Calculations with PBE in VASP 6.6.1 were carried out for 20 crystals that contain hafnium, and the resulting formation energies are tabulated below. It should be kept in mind that the mean atomic mass depends only on the formula and is not a computed result.

| crystal | structure | mean atomic mass (u) | formation energy (eV/atom) |
|---|---|---|---|
| Hf3Ta3Sb2 | Pmm2 | 165.23 | -0.117 |
| Hf2Ag | Cmmm | 154.95 | 0.113 |
| Hf3Ti2Ta3 | Pmma | 146.76 | 0.127 |
| ScHf3 | P6_3/mmc | 145.11 | -0.004 |
| Hf9Mn4Fe | P6_3/mmc | 134.43 | -0.125 |
| Hf2Fe3Tc | P6_3/mmc | 103.59 | -0.342 |
| Hf5Ti3C4 | P3m1 | 90.34 | -0.634 |
| Hf6TaCo3C8 | P6/mmm | 84.71 | -0.030 |
| Hf2TiWC4 | C2/m | 79.59 | -0.746 |
| HfNi5 | F-43m | 78.66 | -0.347 |
| ZrHf2Nb2N5 | Imm2 | 70.41 | -1.462 |
| ZrHfS3O | Imma | 63.65 | -1.874 |
| HfTiN2 | P-3m1 | 63.59 | -1.426 |
| ZrHfTa2O8 | Pmmm | 63.30 | -2.982 |
| Hf4H7O | P-43m | 61.42 | -0.803 |
| HfIrRu2O8 | Pmmm | 58.40 | -1.538 |
| HfNb2WO8 | C2/m | 56.34 | -2.548 |
| HfTiVN3 | C2/m | 53.22 | -1.473 |
| HfGeO4 | P-4m2 | 52.52 | -2.346 |
| HfTi3Si8 | Imm2 | 45.56 | -0.554 |

As a rule, though not without exceptions, the mean atomic mass is higher for those crystals whose formation energy is higher. The trend does not hold for HfTi3Si8 and ZrHfS3O: although HfTi3Si8 has the higher formation energy of the two (-0.554 eV/atom against -1.874 eV/atom), its mean atomic mass of 45.56 u is lower than the 63.65 u of ZrHfS3O. Likewise, the tendency is not followed by HfTiVN3 and ZrHfTa2O8. For HfTiVN3, a formation energy of -1.473 eV/atom is found, against -2.982 eV/atom for ZrHfTa2O8, while the mean atomic mass of HfTiVN3 (53.22 u) is lower than that of ZrHfTa2O8 (63.30 u). Averaged over the 6 crystals that contain oxygen, the formation energy comes to -2.015 eV/atom, against -0.501 eV/atom for the crystals that do not. At one end of the range lies Hf3Ti2Ta3, whose formation energy of 0.127 eV/atom is the highest in the table. At the other end lies ZrHfTa2O8, with -2.982 eV/atom.